# Calculated net spin moment per atom and volume per atom for crystals of space group Cm that contain tin

Here is a table of 6 crystals of space group Cm that contain tin with their net spin moment per atom and volume per atom, all calculated with PBE in VASP.

| crystal | net moment per atom (μB) | volume per atom (Å³) |
|---|---|---|
| Ti3Mn12Sn | 0.24 | 12.5 |
| ZnCuSn2O6 | 0.10 | 13.7 |
| MnSnSbAsO8 | 0.41 | 14.1 |
| Hf3Co2Sn4 | 0.00 | 20.2 |
| LiLu4Mn3Sn4 | 0.56 | 21.3 |
| Ni4Sn3Sb9 | 0.00 | 24.4 |

In this table there is no clear relation between the net spin moment per atom and the volume per atom. Among the crystals, 3 contain manganese. Their average net spin moment per atom is 0.40 μB, against 0.03 μB for the rest of the table.